Crystals that contain germanium: calculated mean nearest-neighbour distance, density and formation energy

Calculations with SevenNet-l3i5, carried out in SevenNet 0.13.0, provide the mean nearest-neighbour distance, density and formation energy of the 8 crystals that contain germanium listed below.

```
crystal      structure  mean nearest-neighbour distance (Å)  density (g/cm³)  formation energy (eV/atom)
Si5GeSnC5           Pm                                 1.97             4.32                      0.1939
Si6Ge5Sn          P31m                                 2.44             3.94                      0.0867
ZnGeAsP     I2_12_12_1                                 2.40             4.62                     -0.1958
ThGe2             Cmmm                                 2.86             8.83                     -0.6275
ZnCdGeSnO6          R3                                 2.00             6.48                     -1.4595
Th3Ge2          P4/mbm                                 2.96            10.42                     -0.7029
CdGeAs2           Aem2                                 2.50             5.24                     -0.0750
HfSiGe2O8           P2                                 1.84             6.83                     -2.2702
```

As a rule, though not without exceptions, the crystals with the higher formation energy are those with the lower density. The tendency is not followed by ThGe2 and ZnCdGeSnO6. Here ThGe2 has the higher formation energy, -0.6275 eV/atom compared with -1.4595 eV/atom, while its density of 8.83 g/cm³ is higher than the value of 6.48 g/cm³ for ZnCdGeSnO6. For the 3 crystals in the table that contain tin, the mean density amounts to 4.91 g/cm³. The remaining crystals average 7.19 g/cm³. The highest density in the table belongs to Th3Ge2 (10.42 g/cm³). The lowest belongs to Si6Ge5Sn (3.94 g/cm³).